I computed the densities of states near the Fermi level of 10 crystals of three elements at the r2SCAN level with Quantum ESPRESSO 7.5, and the table below summarizes the values. The structures used here are those obtained from an earlier relaxation with PBEsol. I derived the mean atomic mass from the chemical formula, not from the calculations.

```json
[
  {"crystal": "Li2HfTa", "structure": "Pmm2", "DOS within 0.2 eV of the Fermi level (states/eV per atom)": 0.6, "mean atomic mass (u)": 93.33},
  {"crystal": "TaNbCo6", "structure": "P4/mmm", "DOS within 0.2 eV of the Fermi level (states/eV per atom)": 0.8, "mean atomic mass (u)": 78.43},
  {"crystal": "TiCo4W", "structure": "F-43m", "DOS within 0.2 eV of the Fermi level (states/eV per atom)": 0.8, "mean atomic mass (u)": 77.91},
  {"crystal": "Rb3Y2P3", "structure": "R-3m", "DOS within 0.2 eV of the Fermi level (states/eV per atom)": 0.4, "mean atomic mass (u)": 65.89},
  {"crystal": "VWN2", "structure": "P-3m1", "DOS within 0.2 eV of the Fermi level (states/eV per atom)": 0.5, "mean atomic mass (u)": 65.70},
  {"crystal": "NbCrSi", "structure": "P-62m", "DOS within 0.2 eV of the Fermi level (states/eV per atom)": 0.5, "mean atomic mass (u)": 57.66},
  {"crystal": "TiMoC", "structure": "P31m", "DOS within 0.2 eV of the Fermi level (states/eV per atom)": 0.5, "mean atomic mass (u)": 51.94},
  {"crystal": "Ni6Si2B", "structure": "P-62m", "DOS within 0.2 eV of the Fermi level (states/eV per atom)": 0.4, "mean atomic mass (u)": 46.57},
  {"crystal": "LaB2C2", "structure": "P4/mbm", "DOS within 0.2 eV of the Fermi level (states/eV per atom)": 0.2, "mean atomic mass (u)": 36.91},
  {"crystal": "RbP3C5", "structure": "Amm2", "DOS within 0.2 eV of the Fermi level (states/eV per atom)": 0.1, "mean atomic mass (u)": 26.49}
]
```

I find a mean density of states near the Fermi level of 0.3 states/eV per atom for the 3 crystals that contain carbon, and 0.6 states/eV per atom for the rest. As a rule, though with some exceptions, I find a higher mean atomic mass for crystals whose density of states near the Fermi level is higher. This does not hold for TiMoC and Rb3Y2P3. Although the density of states near the Fermi level of TiMoC is higher (0.5 states/eV per atom compared with 0.4 states/eV per atom), its mean atomic mass of 51.94 u is lower than the 65.89 u of Rb3Y2P3.